We calculate the mean nearest-neighbour distance, bulk modulus and Young's modulus of 13 crystals that contain lanthanum with SevenNet-0, using SevenNet 0.13.0, and collect the results in the table below.

```
crystal,mean nearest-neighbour distance (Å),bulk modulus (GPa),Young's modulus (GPa)
LaLuAl2O6 (P-3m1),1.9529,161,163.4
LaGa2BiO6 (P-3m1),2.0403,144,108.5
LaY5Nb2O14 (C2/m),2.1187,131,176.9
NaLaSn2O6 (Imm2),2.1427,134,141.8
La2Cu2PbO6 (I4/mmm),2.1435,128,98.1
NaLaSn2O6 (P4/mmm),2.1971,137,173.2
LaMnCrIr2As12 (P-1),2.4748,117,91.1
LaCe2O3 (P-3m1),2.4965,135,143.1
LaNbSe4 (C2/c),2.5802,47,36.6
NaLaCd4P4 (P2/m),2.6996,54,59.6
LaY4P5 (R-3m),2.8594,82,106.5
LaScAl4 (F-43m),2.9411,78,65.8
La3ScIn4 (I4mm),3.1938,48,29.0
```

The table places La3ScIn4 at one end of the mean nearest-neighbour distance range, with 3.1938 Å, and LaLuAl2O6 at the other, with 1.9529 Å. In most cases, a larger mean nearest-neighbour distance goes together with a lower bulk modulus. One departure is seen for NaLaSn2O6 (P4/mmm), whose mean nearest-neighbour distance of 2.1971 Å is larger than the 2.1187 Å of LaY5Nb2O14, while its bulk modulus of 137 GPa is higher than the 131 GPa of LaY5Nb2O14.